Below are calculated values of transverse speed of sound, lattice parameter a and shear modulus for 10 crystals of space group P-6m2 that contain carbon. The calculations used PBEsol in the unnamed code.

| crystal | transverse speed of sound (km/s) | a (Å) | shear modulus (GPa) |
|---|---|---|---|
| TaW2Mo2C5 | 4.4 | 2.92 | 241.56 |
| Nb4MoC2N3 | 4.9 | 2.94 | 203.07 |
| NbAlC2 | 4.9 | 3.09 | 136.04 |
| TaAlMoC | 3.7 | 3.05 | 130.67 |
| Ti4AlInC2 | 4.6 | 3.07 | 112.80 |
| TiRuWC | 3.1 | 2.94 | 110.29 |
| V2CN | 4.5 | 3.39 | 107.01 |
| TaNbRuC | 2.9 | 3.04 | 98.59 |
| AlMoC2 | 4.1 | 3.48 | 91.20 |
| ScIn3C3 | 2.0 | 3.78 | 23.21 |

Crystals with a higher shear modulus mostly have a higher transverse speed of sound as well. The tendency has exceptions. Compare TaAlMoC with V2CN. The shear modulus of TaAlMoC is higher, at 130.67 GPa versus 107.01 GPa. Its transverse speed of sound, at 3.7 km/s versus 4.5 km/s, is lower all the same.